I ran PBEsol calculations in the unnamed plane-wave code for 6 crystals of four elements. The table gives the resulting maximum zone-centre phonon frequency without LO shift, minimum direct gap and lattice thermal conductivity at 300 K for each of them.

```
crystal	structure	max. phonon at Γ, no LO shift (cm⁻¹)	minimum direct gap (eV)	lattice thermal conductivity at 300 K (W/(m K))
ZnCu2SiS4	I-4	481.25	1.594	9
Al2GaInP4	P-4m2	451.59	1.555	29
MgCd2SeS2	Imm2	336.08	1.476	7
Al2In2AsP3	Amm2	410.05	1.341	23
Zn2CdHgTe4	R3m	184.44	0.219	2
Zn5TeSeS3	R3m	327.43	0.216	9
```

Crystals with a larger minimum direct gap mostly have a higher maximum zone-centre phonon frequency without LO shift as well. Among the exceptions I count MgCd2SeS2 and Al2In2AsP3. Here the crystal with the larger minimum direct gap, MgCd2SeS2 (1.476 eV against 1.341 eV), has the lower maximum zone-centre phonon frequency without LO shift (336.08 cm⁻¹ against 410.05 cm⁻¹). Of all entries, ZnCu2SiS4 has the largest minimum direct gap, at 1.594 eV, and Zn5TeSeS3 the smallest, at 0.216 eV.